Crystals of space group R3: density, effective hole mass and lattice parameter c

The table gives calculated values for 10 crystals of space group R3. It shows the density, effective hole mass and lattice parameter c. We used PBE in SIESTA 5.4.2 for all of them. With PBE, volumes usually come out slightly too large. As a result, densities are slightly too low. These calculations do not show whether all of these crystals can be made. Some of them exist only on paper.

| crystal | density (g/cm³) | hole mass (mₑ) | c (Å) |
|---|---|---|---|
| Mg2Zn3CdO6 | 4.8 | 0.7 | 15.873 |
| Na2TaNbSe6 | 5.1 | 0.7 | 17.766 |
| Li2TaNbS6 | 4.1 | 0.7 | 16.942 |
| Na2TaNbS6 | 3.9 | 0.9 | 16.841 |
| MgTiCdSnO6 | 5.4 | 1.5 | 14.546 |
| LuSc2AlO6 | 5.6 | 2.0 | 14.181 |
| YAlIn2O6 | 5.8 | 2.1 | 14.537 |
| ScAlGa2O6 | 5.0 | 2.1 | 13.568 |
| Zn2GeSnO6 | 6.3 | 2.4 | 13.775 |
| NaLiNb2O6 | 4.4 | 2.8 | 13.985 |

Of the crystals in the table, 7 contain oxygen. On average, their effective hole mass is 1.9 mₑ. For the remaining ones it is 0.8 mₑ. In most cases, a larger lattice parameter c goes with a smaller effective hole mass. There may be exceptions. An exception is NaLiNb2O6. Its lattice parameter c is larger than that of ScAlGa2O6, at 13.985 Å against 13.568 Å. Its effective hole mass is larger, though, at 2.8 mₑ against 2.1 mₑ.